Using Quantum ESPRESSO 7.5 with PBEsol, we computed maximum shift of a host atom and maximum gap near the Fermi level for 11 point defects in crystals that contain germanium. The values follow.

```
crystal        crystal structure                                             defect  max. shift of a host atom (Å)  max. gap near the Fermi level (eV)
ZrTi2GeO8                     Cm                  Ti interstitial, cell of 37 atoms                           0.70                                 1.7
Rb4GeS4                    P-43m                       Ge vacancy, cell of 35 atoms                           0.77                                 2.3
GeSn3O8                     Pmmm         Sn vacancy (site 3 of 3), cell of 23 atoms                           0.05                                 1.0
Ge3N4                      I-43d                   N interstitial, cell of 29 atoms                           0.48                                 0.3
CsGeIBr2                    Amm2                  Br interstitial, cell of 31 atoms                           1.63                                 0.8
SiGeN2O                       Cm                  Ge interstitial, cell of 31 atoms                           0.88                                 2.0
GeO2                        Pbcn                       Ge vacancy, cell of 23 atoms                           0.15                                 2.0
Si5GeN8                      I-4  Ge-on-Si antisite (site 1 of 2), cell of 28 atoms                           0.09                                 3.6
Hf4Ti2SiGeO16              P-4m2  Ti-on-Hf antisite (site 1 of 3), cell of 24 atoms                           0.05                                 2.4
GeC3                       P-4m2                       Ge vacancy, cell of 31 atoms                           0.43                                 1.4
Si7Ge                         Cm  Ge-on-Si antisite (site 3 of 7), cell of 32 atoms                           0.04                                 0.5
```

The largest maximum gap near the Fermi level belongs to the Ge-on-Si antisite in Si5GeN8 (3.6 eV), the smallest to the N interstitial in Ge3N4 (0.3 eV). Across these crystals, the maximum gap near the Fermi level says little about the maximum shift of a host atom.